**Calculation of band gaps for crystals of three elements**

This table contains 15 crystals of three elements. Their band gaps were computed in GPAW with PBE0@PBE. Relaxation of the crystal structures was carried out earlier with PBEsol. The mean atomic mass is included for reference and follows from the formula rather than from the calculations.

| crystal | structure | band gap (eV) | mean atomic mass (u) |
|---|---|---|---|
| GeSnS2 | Cmc2_1 | 1.6 | 63.86 |
| CaCd2As2 | P-3m1 | 1.6 | 82.95 |
| InAlSb2 | Cm | 1.7 | 96.33 |
| HfSn3S8 | R-3m | 2.2 | 65.92 |
| AlInP2 | R3m | 2.7 | 50.94 |
| SiPbS3 | R3c | 2.8 | 66.29 |
| AlGa3P4 | Pmm2 | 2.9 | 45.01 |
| LiBiO3 | C2/m | 3.1 | 52.78 |
| ZrPb3O5 | I4/mcm | 3.2 | 88.09 |
| Mg2Pt3O8 | R-3m | 4.2 | 58.60 |
| Li8PbO6 | R-3 | 4.8 | 23.91 |
| Mg3ZnO4 | Pm-3m | 4.9 | 25.29 |
| Ge2CN4 | Aea2 | 5.5 | 30.47 |
| BaSiO3 | Amm2 | 5.7 | 42.68 |
| SiCO4 | C222_1 | 9.3 | 17.35 |

- The mean band gap is 5.9 eV for the 3 crystals that contain silicon and 3.2 eV for all others.
- Where the band gap is larger, the mean atomic mass is mostly lower.
- Against the trend, a larger band gap is found for ZrPb3O5 than for GeSnS2 (3.2 eV and 1.6 eV), whereas the mean atomic mass of ZrPb3O5 is higher: 88.09 u, compared with 63.86 u.